Computed elastic constant C13, formation energy, elastic constant C33 and elastic constant C44 for a set of crystals that contain nitrogen

For each of 8 crystals that contain nitrogen, the elastic constant C13, formation energy, elastic constant C33 and elastic constant C44 given in the table were obtained from optB88-vdW calculations carried out with CP2K.

```
crystal          C13 (GPa)  formation energy (eV/atom)  C33 (GPa)  C44 (GPa)
Hf2CN4 (P-3m1)         118                      -1.425     333.98       14.4
Pt2BrN (P-4m2)          99                       0.364     223.31       17.6
Pt2NCl (P-4m2)         110                       0.221     231.91       28.6
AgAsN2 (I-42d)         100                       0.551     138.47       48.4
InAlN2 (P3m1)           84                      -0.768     323.73       61.9
HfGeN2 (R-3m)           75                      -0.867     322.48       72.4
NbMoN2 (P-6m2)         193                      -0.923     695.58      150.7
NbN (NiAs type)        156                      -1.259     752.05      248.5
```

An inverse relation between formation energy and elastic constant C33 is apparent. Crystals whose formation energy is higher generally have a lower elastic constant C33, though not in every case. An exception is InAlN2. Its formation energy (-0.768 eV/atom) is higher than that of HfGeN2 (-0.867 eV/atom), yet its elastic constant C33, 323.73 GPa, is higher than the 322.48 GPa of HfGeN2. AgAsN2 shows the highest formation energy in the set, 0.551 eV/atom, while the lowest formation energy, -1.425 eV/atom, is found for Hf2CN4.